Record of maximum atomic spin moment and gap between filled and empty levels for point defects in crystals that contain oxygen

For 15 point defects in crystals that contain oxygen, the maximum atomic spin moment and gap between filled and empty levels were calculated with HLE17 using VASP. The results are tabulated below. Structures used here came from an earlier relaxation with r2SCAN.

| crystal | crystal structure | defect | max. spin moment of an atom (μB) | gap between filled and empty levels (eV) |
|---|---|---|---|---|
| Ta2O5 | Cmmm | Fe-doped, cell of 28 atoms | 3.2 | 0.00 |
| V2O5 | Pmmn | P-doped, cell of 28 atoms | 1.7 | 0.00 |
| Ni2SiO4 | spinel | 3.12% C | 1.6 | 1.27 |
| Ca2SnO4 | Pbam | C-doped, cell of 56 atoms | 0.9 | 2.49 |
| Ag3SeNO3 | R3c | Ge-doped, cell of 32 atoms | 0.8 | 0.28 |
| LaTaO4 | Cmc2_1 | Ba-doped, cell of 24 atoms | 0.5 | 0.66 |
| CaWO4 | I4_1/a | 25% Bi | 0.5 | 0.00 |
| SrO2 | Cmcm | La-doped, cell of 36 atoms | 0.5 | 2.13 |
| PtO2 | Pnnm | Pt vacancy, cell of 23 atoms | 0.4 | 0.00 |
| BeO | wurtzite | middle pair of P dopants, cell of 32 atoms | 0.4 | 1.47 |
| AlCuO2 | P6_3/mmc | Pt-doped, cell of 32 atoms | 0.3 | 0.00 |
| CdSiSnO5 | C2/c | Al-doped, cell of 32 atoms | 0.3 | 0.05 |
| MgTiO3 | R3c | Ta-doped, cell of 40 atoms | 0.2 | 0.00 |
| SiO2 | rutile | 6.25% H | 0.2 | 1.00 |
| Zn2GaNO2 | Cmc2_1 | Pb-doped, cell of 36 atoms | 0.2 | 0.00 |

Across these crystals, the maximum atomic spin moment showed no clear dependence on the gap between filled and empty levels.